**Table of Poisson's ratio, Young's modulus, basal-plane lattice thermal conductivity at 300 K and bulk modulus: crystals of space group P3m1**

The table lists Poisson's ratio, Young's modulus, basal-plane lattice thermal conductivity at 300 K and bulk modulus for 7 crystals of space group P3m1. All values were calculated with PBEsol in the unnamed plane-wave code.

\begin{tabular}{lrrrr}
\hline
crystal & Poisson's ratio & Young's modulus (GPa) & basal-plane lattice thermal conductivity at 300 K (W/(m K)) & bulk modulus (GPa) \\
\hline
In6SbP5 & 0.303 & 72 & 13.45 & 60.6 \\
Zn3TeS2 & 0.302 & 77 & 10.80 & 65.1 \\
InCuSe2 & 0.359 & 50 & 5.49 & 59.5 \\
Cd2HgS3 & 0.372 & 47 & 3.46 & 61.1 \\
Zn2Cd2TeS3 & 0.348 & 53 & 2.49 & 58.2 \\
Cd5HgTe4Se2 & 0.359 & 37 & 1.97 & 43.8 \\
Cd2Hg2Te3Se & 0.360 & 36 & 1.39 & 42.9 \\
\hline
\end{tabular}

The bulk modulus ranges from 42.9 GPa for Cd2Hg2Te3Se to 65.1 GPa for Zn3TeS2. The table shows a tendency: a higher basal-plane lattice thermal conductivity at 300 K goes mostly with a higher bulk modulus. The tendency does not always hold. For In6SbP5, the basal-plane lattice thermal conductivity at 300 K is higher than for Zn3TeS2 (13.45 W/(m K) against 10.80 W/(m K)), and still its bulk modulus is lower (60.6 GPa against 65.1 GPa). Of the crystals listed, 3 contain selenium. For them the bulk modulus averages 48.7 GPa. The remaining crystals average 61.2 GPa.